## A comparison of crystals that contain sulfur by formation energy and band gap

I used Quantum ESPRESSO with PBEsol to calculate the formation energy and band gap for 8 crystals that contain sulfur. The table gives the values I obtained. The mean atomic mass follows from the formula of each crystal and was not obtained from the calculations.

| crystal | structure | formation energy (eV/atom) | mean atomic mass (u) | band gap (eV) |
|---|---|---|---|---|
| LiAlS2 | R3m | −1.148 | 24.51 | 1.555 |
| LaSO | Cmce | −2.717 | 62.32 | 1.353 |
| BaSr2Sc2S6 | I4mm | −2.043 | 54.08 | 1.038 |
| Pb3Se2S | Immm | −0.543 | 135.27 | 0.163 |
| Hg2TeS | Pmn2_1 | −0.118 | 140.21 | 0.000 |
| ScP2S4I | P4/mmm | −0.540 | 45.26 | 0.000 |
| Al8SiCS2N4 | Amm2 | −0.729 | 23.51 | 0.000 |
| YPb2PS6 | Fm-3m | −0.494 | 72.66 | 0.000 |

In general I found that a larger band gap goes together with a lower formation energy, but not in every case. I noticed at least one case that does not fit. With 1.555 eV, the band gap of LiAlS2 is larger than the 1.353 eV of LaSO, but the formation energy of LiAlS2 is higher, at −1.148 eV/atom against −2.717 eV/atom.